**Calculated effective hole mass and band gap of crystals that contain oxygen**

This table covers 8 crystals that contain oxygen. For each of them it gives the effective hole mass and band gap. The values come from PBEsol calculations run in Quantum ESPRESSO.

```
crystal       structure  hole mass (mₑ)  band gap (eV)
CaHfMoO6           P312           4.351           2.67
Mg2Al3GaO8           Cm           1.207           3.39
Zr2HfSiO8          C2/m           2.420           2.57
K3BrO             Pm-3m           1.161           0.93
V2AgHO6              R3           1.657           1.05
Mg2SeSO8           Amm2           2.137           3.60
SrTiSnPbO6         Pmmm           0.579           2.71
KNaHf4Bi2O12       Pmm2           1.801           3.41
```

Mg2SeSO8 has the largest band gap of the table, 3.60 eV. K3BrO has the smallest, 0.93 eV. The effective hole mass and the band gap show no clear relation in this table.